### Maximum gap near the Fermi level and defect formation energy of point defects in crystals that contain oxygen

The table below lists the maximum gap near the Fermi level and defect formation energy of 10 point defects in crystals that contain oxygen, all calculated with PBEsol in VASP 6.6.1.

```
crystal,crystal structure,defect,max. gap near the Fermi level (eV),defect formation energy (eV)
ZrHf3O8,I-42m,"Hf vacancy (site 2 of 2), cell of 23 atoms",3.4,17.06
BeO,wurtzite,"O interstitial, cell of 37 atoms",5.8,9.38
NaLiTaNbO6,C2,"O vacancy (site 1 of 3), cell of 29 atoms",2.6,5.89
ZnCdSnO4,Imma,"Zn vacancy, cell of 27 atoms",0.7,5.49
LiGaSiO4,C2/m,"Li vacancy, cell of 27 atoms",3.5,5.20
Ba2ZrPbO6,Fm-3m,"Pb-on-Ba antisite, cell of 40 atoms",2.3,4.46
Mg2GeO4,Imma,"O vacancy (site 4 of 4), cell of 27 atoms",2.4,4.39
MgZnCdO3,Cm,"Zn interstitial, cell of 37 atoms",0.6,2.50
KLiTa2O6,Pmm2,"H interstitial, cell of 31 atoms",2.1,0.49
MgZn4CdO6,Cm,"Mg-on-Zn antisite (site 3 of 4), cell of 24 atoms",0.8,-2.47
```

On the whole, crystals with a higher defect formation energy also tend to have a larger maximum gap near the Fermi level, although the trend is not without exceptions. The Zn vacancy in ZnCdSnO4 and the O vacancy in Mg2GeO4 go against this tendency: with a defect formation energy of 5.49 eV, the Zn vacancy in ZnCdSnO4 exceeds the O vacancy in Mg2GeO4 (4.39 eV) in this respect, yet its maximum gap near the Fermi level, 0.7 eV, is smaller than that of the O vacancy in Mg2GeO4, 2.4 eV. The O vacancy in NaLiTaNbO6 likewise breaks the pattern when set beside the Li vacancy in LiGaSiO4. With 5.89 eV, its defect formation energy is higher than the 5.20 eV of the Li vacancy in LiGaSiO4, but its maximum gap near the Fermi level (2.6 eV) is smaller than that of the Li vacancy in LiGaSiO4 (3.5 eV). The highest defect formation energy in the table belongs to the Hf vacancy in ZrHf3O8, at 17.06 eV, while the Mg-on-Zn antisite in MgZn4CdO6 has the lowest, at -2.47 eV. The 3 crystals that contain magnesium have a mean defect formation energy of 1.47 eV, compared with 6.85 eV for the others.

All defects are taken as neutral, with energies referred to atoms exchanged with the pure elements.